For 14 films that contain nitrogen, the mean nearest-neighbour distance and ionisation energy were calculated with VASP at the PBE level. The results are given in the table.

```
crystal             crystal structure                     film  mean nearest-neighbour distance (Å)  ionisation energy (eV)
Ga3AlN4(010)                       Cm                    6.4 Å                                 1.87                    5.87
LiSi2N3(110)                   Cmc2_1                   13.8 Å                                 1.76                    5.54
Ge15As2N18(0001)                    –   8 Å, As at the surface                                 1.85                    5.51
B2PN(11-20)                       R3m                    5.8 Å                                 1.58                    5.37
Sc4Al3Ga2N9(10-10)                  –   8 Å, Ga at the surface                                 1.96                    5.25
In3SbAsN(11-20)                  P3m1                    4.2 Å                                 2.41                    5.12
Al3GaPN3(11-20)                  P3m1                    6.6 Å                                 1.90                    4.96
Ta3N5(001)                       Cmcm                   20.7 Å                                 1.98                    4.80
YSc2GaIn2N6(110)                    –  10 Å, Ga at the surface                                 2.16                    4.57
ScAlN2(11-20)                     R3m                    8.2 Å                                 1.92                    4.16
Mg3PN(100)                       Pnma                    5.9 Å                                 2.13                    3.96
Sc2AlInN4(010)                   C2/m                    6.4 Å                                 2.02                    3.94
Li2SnN2(10-11)                  P-3m1                   10.1 Å                                 2.11                    3.89
Ba3BiN(10-10)                P6_3/mmc                   13.5 Å                                 2.91                    3.05
```

Of all entries, Ga3AlN4(010) has the highest ionisation energy and Ba3BiN(10-10) the lowest, with 5.87 eV and 3.05 eV respectively. Where the mean nearest-neighbour distance is larger, the ionisation energy is mostly lower. A departure from this tendency is seen for In3SbAsN(11-20) and ScAlN2(11-20). Although the mean nearest-neighbour distance of In3SbAsN(11-20) (2.41 Å) is larger than that of ScAlN2(11-20) (1.92 Å), its ionisation energy is higher, at 5.12 eV against 4.16 eV. A further exception is observed for Ga3AlN4(010) and B2PN(11-20): the mean nearest-neighbour distance of Ga3AlN4(010) is larger (1.87 Å against 1.58 Å), but its ionisation energy is higher than that of B2PN(11-20) (5.87 eV against 5.37 eV).